Distance to the site's neighbours, change in volume per atom and substitution energy of point defects in crystals that contain arsenic

SevenNet 0.13.0 calculations with SevenNet-0 give the distance to the site's neighbours, change in volume per atom and substitution energy of the 13 point defects in crystals that contain arsenic listed here.

```
crystal,crystal structure,defect,mean distance to neighbours (Å),change in volume (%),substitution energy (eV)
AlGa2As3,Imm2,"Si-doped, cell of 30 atoms",2.43,-0.5,0.69
AlGa5As6,P3m1,"Ti-doped, cell of 36 atoms",2.46,0.1,-0.18
TaNb3AsP3,Cm,"O-doped, cell of 24 atoms",2.50,-1.1,-0.24
Ga3SbAsP,P3m1,"Se-doped, cell of 24 atoms",2.55,-1.7,-1.06
Ga5AsP4,I-4,"Sb-doped, cell of 40 atoms",2.60,0.8,0.65
Ga3InAs4,P-43m,"Cd-doped, cell of 32 atoms",2.65,1.5,0.46
GaAlAs2,P-4m2,"Sn-doped, +2% biaxial strain in the (001) plane, cell of 32 atoms",2.67,1.1,0.97
Al3Ga2AsP4,R3m,"Pb-doped, cell of 30 atoms",2.68,3.2,2.22
Al2AsP,P-3m1,"Ge-doped, cell of 48 atoms",2.70,0.3,1.17
AlIn2SbAs2,P3m1,"Ge-doped, cell of 24 atoms",2.72,1.2,0.83
Nb6AlAs,Pm-3,"P-doped, cell of 32 atoms",2.88,-0.6,-0.30
Zr2As3Se,P4mm,"Cl-doped, cell of 24 atoms",2.90,-0.1,0.04
Rb3As,P6_3/mmc,"Ge-doped, cell of 24 atoms",3.88,1.3,1.54
```

Change in volume per atom and substitution energy tend to increase together across the table. An exception is Cd-doped Ga3InAs4: its change in volume per atom is larger than that of Ge-doped Al2AsP (1.5 % against 0.3 %), yet its substitution energy is lower (0.46 eV against 1.17 eV). Extremes of change in volume per atom: Pb-doped Al3Ga2AsP4 at 3.2 % and Se-doped Ga3SbAsP at -1.7 %. Energies are given for neutral defects, referenced to the pure elements for exchanged atoms.